## Crystals that contain cadmium: mean nearest-neighbour distance and formation energy

r2SCAN calculations performed in VASP provide the mean nearest-neighbour distance and formation energy of the 11 crystals that contain cadmium collected here.

```
crystal        structure  mean nearest-neighbour distance (Å)  formation energy (eV/atom)
ZnBeCdHgS4            Cm                                2.303                       -0.70
GaCdPd10As2         Pmmm                                2.569                       -0.46
CdZnS2             F-43m                                2.402                       -0.85
Cd2HgTe2S           P3m1                                2.703                       -0.45
ZnCd4HgTe6            Pm                                2.776                       -0.49
MgCd6Hg5Te6S6       P31m                                2.640                       -0.47
V2CdO6             Fm-3m                                1.936                       -2.07
Cd4Te2SeS           P3m1                                2.680                       -0.63
CdSnSe              Cmme                                2.867                       -0.20
Rb5Cd2As3         I4/mmm                                3.278                       -0.31
Cd4Se3S             P3m1                                2.614                       -0.76
```

Mean nearest-neighbour distance and formation energy are positively correlated in this set: crystals whose mean nearest-neighbour distance is larger mostly have a higher formation energy. Cd4Te2SeS and GaCdPd10As2 run counter to this tendency. With 2.680 Å, Cd4Te2SeS has a larger mean nearest-neighbour distance than GaCdPd10As2 with 2.569 Å, but a lower formation energy: -0.63 eV/atom compared with -0.46 eV/atom. No crystal in the table exceeds the formation energy of CdSnSe (-0.20 eV/atom), and none falls below that of V2CdO6 (-2.07 eV/atom).